Listed below are 7 crystals of space group Fd-3m with their band gap and mean nearest-neighbour distance. These are calculated values, obtained with revPBE in SIESTA 5.4.2.

| crystal | band gap (eV) | mean nearest-neighbour distance (Å) |
|---|---|---|
| LiAl | 0.00 | 2.7707 |
| Zr3N4 | 0.62 | 2.1493 |
| Hf3N4 | 0.97 | 2.1287 |
| NaRhO2 | 1.25 | 2.1855 |
| LiRhO2 | 1.31 | 2.1274 |
| TiO2 | 3.20 | 1.8252 |
| Si3N4 | 3.27 | 1.8260 |

The mean nearest-neighbour distance and the band gap tend to move in opposite directions: crystals with a larger mean nearest-neighbour distance mostly show a smaller band gap. An exception can be seen in NaRhO2, whose mean nearest-neighbour distance (2.1855 Å) is larger than that of Zr3N4 (2.1493 Å), while its band gap (1.25 eV) is larger than that of Zr3N4 (0.62 eV). The largest band gap belongs to Si3N4 (3.27 eV), and the smallest band gap to LiAl (0.00 eV).